Results for crystals of three elements: density and volume per atom

Using VASP at the PBEsol level, we calculated the density and volume per atom of 14 crystals of three elements. The results are tabulated below. The mean atomic mass column is taken from the formula rather than from the calculations.

```
crystal,structure,density (g/cm³),volume per atom (Å³),mean atomic mass (u)
MgMnO2,P4/mmm,4.565,10.12,27.8
MgGeO3,Cmcm,5.252,9.16,29.0
MgCo4S6,R-3,5.083,13.43,41.1
TiNbN2,C2/m,7.069,9.91,42.2
LiInS,P4/mmm,4.027,21.14,51.3
La3ScO6,Cm,6.069,15.26,55.8
MnFeNi2,Cmmm,8.759,10.81,57.0
ScGa2Ni2,I4/mmm,6.844,14.64,60.4
Na2AuSn,F-43m,7.162,20.96,90.4
Zn5Te4Se,Cm,5.684,26.77,91.6
Al3GaBi4,P-43m,6.402,31.99,123.3
LaGaPt,P-62m,10.663,20.96,134.6
YAuSn,P6_3mc,9.835,22.77,134.9
HfCdBi2,R-3m,10.918,26.95,177.2
```

In terms of volume per atom, the extremes are Al3GaBi4 (31.99 Å³) and MgGeO3 (9.16 Å³). The mean atomic mass and the volume per atom broadly move together: crystals with a higher mean atomic mass mostly show a larger volume per atom. For ScGa2Ni2 and LiInS the pattern is reversed: ScGa2Ni2 has the higher mean atomic mass (60.4 u vs 51.3 u) but the smaller volume per atom (14.64 Å³ vs 21.14 Å³).